### Band gaps of crystals of space group C222 that contain silicon

We calculated the band gaps for 10 crystals of space group C222 that contain silicon, using LDA in VASP 6.6.1, and collected the results in the table that follows. All crystal structures had been relaxed with PBE before these calculations were run. The mean atomic mass isn't a result of the calculations. It follows directly from the formula.

```json
[
  {"crystal": "Nb2MnSi6", "mean atomic mass (u)": 45.47, "band gap (eV)": 0.00},
  {"crystal": "Ta2VSi6", "mean atomic mass (u)": 64.59, "band gap (eV)": 0.00},
  {"crystal": "Ta3Si4Ge2", "mean atomic mass (u)": 88.94, "band gap (eV)": 0.00},
  {"crystal": "WMo2Si6", "mean atomic mass (u)": 60.47, "band gap (eV)": 0.00},
  {"crystal": "Si2SnO6", "mean atomic mass (u)": 30.10, "band gap (eV)": 3.00},
  {"crystal": "ZrHfSi2O8", "mean atomic mass (u)": 37.82, "band gap (eV)": 3.53},
  {"crystal": "TiSi2O6", "mean atomic mass (u)": 22.23, "band gap (eV)": 4.07},
  {"crystal": "Si2GeO6", "mean atomic mass (u)": 24.98, "band gap (eV)": 4.32},
  {"crystal": "HfSi2O6", "mean atomic mass (u)": 36.74, "band gap (eV)": 4.70},
  {"crystal": "ZrSi2O6", "mean atomic mass (u)": 27.04, "band gap (eV)": 4.77}
]
```

On the whole, the higher the mean atomic mass, the smaller the band gap, as a rule rather than without fail. An exception is HfSi2O6: its mean atomic mass is higher than that of TiSi2O6 (36.74 u against 22.23 u), yet its band gap is larger (4.70 eV against 4.07 eV). If you split the table, the 6 crystals that contain oxygen come to a mean band gap of 4.07 eV, and the rest to 0.00 eV.